Table of band gaps for crystals that contain gallium

For 9 crystals that contain gallium I computed band gaps at the HSE06 level in the unnamed plane-wave code. The table gives the values. The crystal structures were relaxed beforehand with r2SCAN. I did not calculate the mean atomic mass. It is taken from the formula of each crystal.

```
crystal       structure  band gap (eV)  mean atomic mass (u)
GaAgTe2            P3m1           0.00                108.20
Ga7Sb4As3            Cm           0.66                 85.70
BaZn3Ga            I4mm           0.00                 80.64
GaAs               Pa-3           0.00                 72.32
Ga2AsP             P3m1           1.88                 61.34
Sc3Al3Ga2Ir       P-62m           0.00                 60.83
Y2ScGa2InN6          Cm           2.42                 46.76
Al4Ga2As3P2N         Cm           0.73                 45.67
ScAl2GaN4        P4/mmm           1.97                 28.08
```

The band gap and the mean atomic mass tend to move in opposite directions: a larger band gap usually comes with a lower mean atomic mass. An exception is Ga7Sb4As3: its band gap (0.66 eV) is larger than that of Sc3Al3Ga2Ir (0.00 eV), yet its mean atomic mass (85.70 u) is higher than that of Sc3Al3Ga2Ir (60.83 u). The 3 crystals that contain nitrogen have a mean band gap of 1.71 eV. The others have a mean of 0.42 eV.